Numerical experiment: maximum shift of a host atom, outward shift of the neighbours and defect formation energy of point defects in crystals that contain zirconium

Recorded below are the maximum shift of a host atom, outward shift of the neighbours and defect formation energy of 9 point defects in crystals that contain zirconium. Every value was calculated with SevenNet-l3i5 using SevenNet.

```
crystal    crystal structure                                      defect  max. shift of a host atom (Å)  mean outward shift of neighbours (Å)  defect formation energy (eV)
ZrTi3O8                   Pm   O vacancy (site 3 of 8), cell of 23 atoms                          0.300                                  0.11                          5.85
ZrSi4GeN8                I-4         Ge-on-Si antisite, cell of 28 atoms                          0.149                                  0.10                          2.43
ZrHf2C3                P-3m1                Zr vacancy, cell of 23 atoms                          0.078                                  0.08                          8.20
ZrTa2C3                 P2/m  Ta vacancy (site 3 of 3), cell of 23 atoms                          0.081                                  0.07                          5.40
Sr2ZrTiO6               I4/m   O vacancy (4-fold site), cell of 29 atoms                          0.211                                  0.04                          5.87
Zr4CN3                 Pm-3m                 C vacancy, cell of 31 atoms                          0.019                                  0.02                          1.15
Zr3HfO8                 Amm2   O vacancy (site 5 of 6), cell of 23 atoms                          0.098                                 -0.03                          6.27
ZrSi                    Cmcm                Zr vacancy, cell of 23 atoms                          0.083                                 -0.05                          3.74
Zr2CuSb3               P-4m2                Zr vacancy, cell of 23 atoms                          0.545                                 -0.07                          2.24
```

Ordering the crystals by defect formation energy does not bring the maximum shift of a host atom into any recognisable order. Averaged over the 3 crystals that contain carbon, the maximum shift of a host atom is 0.059 Å, against 0.231 Å for the others.